Crystals that contain nitrogen: density, volume per atom and formation energy

For 16 crystals that contain nitrogen, the density, volume per atom and formation energy were calculated at the LDA level using SIESTA 5.4.2. The results are collected in the following table. Note on the columns: the mean atomic mass is obtained from the formula, not from the calculations.

| crystal | mean atomic mass (u) | density (g/cm³) | volume per atom (Å³) | formation energy (eV/atom) |
|---|---|---|---|---|
| Ta2CN (C2/m) | 97 | 15.3 | 10.6 | -1.17 |
| ZrTaNbN3 (C2/c) | 68 | 10.4 | 10.8 | -1.87 |
| Ta3Nb3P4N2 (P1) | 81 | 9.8 | 13.7 | -1.04 |
| ZrPbN2 (R-3m) | 82 | 9.5 | 14.3 | -1.12 |
| HfTi2N3 (C2/m) | 53 | 8.8 | 9.9 | -2.41 |
| TiMoN (P3m1) | 53 | 7.4 | 11.8 | -1.29 |
| YInN2 (P4/mmm) | 58 | 7.2 | 13.4 | -1.23 |
| InBAsN (Pmm2) | 54 | 5.7 | 15.6 | -0.28 |
| AlGa4Sb3N2 (R3m) | 70 | 5.6 | 20.7 | -0.02 |
| YAl2GaN4 (C2/m) | 34 | 5.6 | 10.0 | -1.48 |
| YSc2N3 (Immm) | 37 | 5.1 | 12.0 | -2.44 |
| Ga2PN (Ima2) | 46 | 5.0 | 15.3 | -0.41 |
| YSc3In2P5N (C2/m) | 52 | 4.7 | 18.3 | -0.98 |
| Mg2SiGeN4 (Pc) | 26 | 3.8 | 11.1 | -1.33 |
| ScAl5N6 (P3m1) | 22 | 3.4 | 10.8 | -1.92 |
| Al3P5N8 (Pmm2) | 22 | 3.2 | 11.3 | -0.30 |

At one end of the density range stands Ta2CN with 15.3 g/cm³. At the other end stands Al3P5N8 with 3.2 g/cm³. A higher mean atomic mass mostly goes with a higher density in this table.

Compare AlGa4Sb3N2 and HfTi2N3: the mean atomic mass is 70 u for AlGa4Sb3N2 and 53 u for HfTi2N3, so AlGa4Sb3N2 has the higher mean atomic mass. Its density, however, is lower: 5.6 g/cm³ against 8.8 g/cm³. Density equals the mean atomic mass divided by the volume per atom. For AlGa4Sb3N2 the volume per atom is 20.7 Å³, for HfTi2N3 it is 9.9 Å³. The larger volume of AlGa4Sb3N2 more than offsets its heavier atoms, which makes AlGa4Sb3N2 the less dense crystal. Split the table into the 3 crystals that contain tantalum and the rest. The mean density is 11.8 g/cm³ for the first group and 5.8 g/cm³ for the second. Calculations of this kind do not show whether all of these crystals can be made. Some of them exist only on paper.